The table lists density and lattice parameter a for 18 crystals of the CsCl type, calculated with RPBE in VASP.

| crystal | density (g/cm³) | a (Å) |
|---|---|---|
| CoB | 7.47 | 2.494 |
| FeSi | 6.52 | 2.775 |
| NiSi | 6.19 | 2.856 |
| GaCo | 8.68 | 2.908 |
| GaNi | 8.32 | 2.948 |
| AlRh | 7.84 | 3.019 |
| AlCu | 5.44 | 3.024 |
| AlIr | 13.07 | 3.031 |
| MnZn | 7.06 | 3.048 |
| GaRu | 9.99 | 3.050 |
| GaIr | 14.93 | 3.077 |
| AlPd | 7.46 | 3.097 |
| ZrRu | 8.97 | 3.289 |
| ZrOs | 13.02 | 3.298 |
| InCu | 7.93 | 3.343 |
| CuSn | 7.65 | 3.408 |
| LaZn | 6.13 | 3.812 |
| CaCd | 4.20 | 3.923 |

Sorting by the lattice parameter a leaves the density without a clear pattern. A similar lattice parameter a need not mean a similar density. GaRu has 3.050 Å and 9.99 g/cm³, GaIr has 3.077 Å and 14.93 g/cm³.